Lattice parameter a and density for a set of crystals with the antifluorite structure that contain arsenic

The table lists the lattice parameter a and density of 10 crystals with the antifluorite structure that contain arsenic, calculated with PBE in VASP. The mean atomic mass follows directly from each formula.

| crystal | a (Å) | mean atomic mass (u) | density (g/cm³) |
|---|---|---|---|
| As2Se | 6.542 | 76.27 | 5.45 |
| Ge2As | 6.487 | 73.39 | 5.36 |
| Cd2As | 6.741 | 99.91 | 6.50 |
| Li2As | 6.060 | 29.60 | 2.65 |
| Y2As | 6.819 | 84.24 | 5.29 |
| Si2As | 6.143 | 43.70 | 3.76 |
| Nb2As | 6.126 | 86.91 | 7.56 |
| Pb2As | 7.277 | 163.11 | 8.44 |
| Sb2As | 6.984 | 106.15 | 6.21 |
| Sn2As | 7.073 | 104.11 | 5.86 |

At 7.277 Å, the lattice parameter a of Pb2As is the largest in the table. At 6.060 Å, that of Li2As is the smallest. The mean atomic mass mostly rises with the lattice parameter a: a larger lattice parameter a tends to mean a higher mean atomic mass. One exception is As2Se. Its lattice parameter a is larger than that of Nb2As, 6.542 Å against 6.126 Å, but its mean atomic mass is lower, 76.27 u against 86.91 u.